Using MACE 0.3.16 at the MACE-MPA-0 level, the change in volume per atom and distance to the site's neighbours were worked out for 17 point defects in crystals that contain antimony, as the table shows.

\begin{tabular}{lrrrr}
\hline
crystal & crystal structure & defect & change in volume (\%) & mean distance to neighbours (Å) \\
\hline
AlIn3Sb3N & R3m & Se-doped, +1.2\% biaxial strain in the (0001) plane, cell of 32 atoms & 2.71 & 2.5440 \\
LaRu2SbO6 & R3 & 16.7\% N & 2.13 & 1.8183 \\
Ni9Sn2Sb & P4/mmm & Au-doped, cell of 48 atoms & 1.40 & 2.7115 \\
Ga5SbAs2P2 & R3m & Hg-doped, cell of 30 atoms & 1.30 & 2.6399 \\
AlIn2SbP2 & P3m1 & Se-doped, cell of 24 atoms & 1.11 & 2.7001 \\
GdSb & rock salt & 6.25\% Mg & 0.28 & 3.2519 \\
YSb & rock salt & 25\% Sn & 0.27 & 3.1124 \\
RuSb2 & Pnnm & 12.5\% Sn & 0.24 & 2.9131 \\
NaMnSb & P4/nmm & Cr-doped, cell of 24 atoms & 0.15 & 2.7572 \\
K2Sb4S7 & C2/c & Si-doped, cell of 26 atoms & -0.10 & 2.1572 \\
Zr10Al3Sb3 & P-62m & Ga-doped, cell of 32 atoms & -0.20 & 3.0423 \\
In3Sb2As & P3m1 & Mg-doped, cell of 24 atoms & -0.86 & 2.7439 \\
AlIn5Sb6 & Cm & Si-doped, cell of 24 atoms & -1.63 & 2.6457 \\
SrInCdSb2 & P3m1 & 16.7\% Sn & -1.63 & 2.9454 \\
Al2SbP & R3m & Si-doped, cell of 28 atoms & -1.76 & 2.4179 \\
GaIn4SbP4 & R3m & O-doped, cell of 30 atoms & -2.31 & 2.2861 \\
InSb & wurtzite & O-doped, cell of 36 atoms & -3.56 & 2.3356 \\
\hline
\end{tabular}

There was no obvious pattern connecting the distance to the site's neighbours to the change in volume per atom in this set.